The band gaps of crystals that contain oxygen

For 8 crystals that contain oxygen, the band gaps were calculated with AM05 in SIESTA. The values are collected in the following table. Structural relaxation preceded these calculations and was performed with PBEsol. The mean atomic mass follows from the chemical formula, so it does not depend on the calculations.

| crystal | structure | band gap (eV) | mean atomic mass (u) |
|---|---|---|---|
| MgAl4CoO8 | F-43m | 0.53 | 22.8 |
| AlCu3Rh2O6 | C2/m | 0.93 | 43.3 |
| GaInO3 | P6_3/mmc | 1.47 | 46.5 |
| BaCu3O4 | Cmmm | 0.00 | 49.0 |
| BaSrZr2O6 | Amm2 | 3.14 | 50.3 |
| Sr2HfMnO6 | I4/m | 1.22 | 50.5 |
| ZrHf2TiO8 | Amm2 | 2.79 | 52.0 |
| Hf4In2BO | P-3m1 | 0.00 | 121.3 |

BaSrZr2O6 and Sr2HfMnO6 differ little in mean atomic mass (50.3 u and 50.5 u) but markedly in band gap (3.14 eV and 1.22 eV). The mean atomic mass and the band gap show no clear relation in this table. Calculations such as these cannot establish that every crystal here can be made, and some of the crystals exist only on paper.